## Minimum direct gaps of crystals of space group R3m

Here you will find calculated values of the minimum direct gaps for 10 crystals of space group R3m. The calculations were done with revPBE in FLEUR. Structural relaxation was done beforehand with PBE, and the values here were calculated on those structures. Unlike the other columns, the mean atomic mass was not calculated but taken from the formula of each crystal.

\begin{tabular}{lrr}
\hline
crystal & minimum direct gap (eV) & mean atomic mass (u) \\
\hline
AlB3N4 & 4.039 & 14 \\
BaTiO3 & 3.077 & 47 \\
SrTiO3 & 2.667 & 37 \\
Y2ZnO4 & 2.424 & 44 \\
HfSiC2 & 1.293 & 58 \\
SnSeS & 0.787 & 77 \\
CuAgCl2 & 0.425 & 61 \\
HfSeS & 0.392 & 97 \\
GaBAs2 & 0.224 & 58 \\
GaAlSb2 & 0.216 & 85 \\
\hline
\end{tabular}

There is a tendency, with some exceptions, for the mean atomic mass to be lower in crystals where the minimum direct gap is larger. Not every pair follows the trend. SnSeS, whose minimum direct gap is larger than that of GaBAs2 (0.787 eV versus 0.224 eV), has a mean atomic mass of 77 u, which is higher than the 58 u found for GaBAs2. The minimum direct gap ranges from 0.216 eV for GaAlSb2 to 4.039 eV for AlB3N4. Averaged over the 3 crystals that contain oxygen, the minimum direct gap is 2.723 eV. For the remaining crystals the mean is 1.054 eV.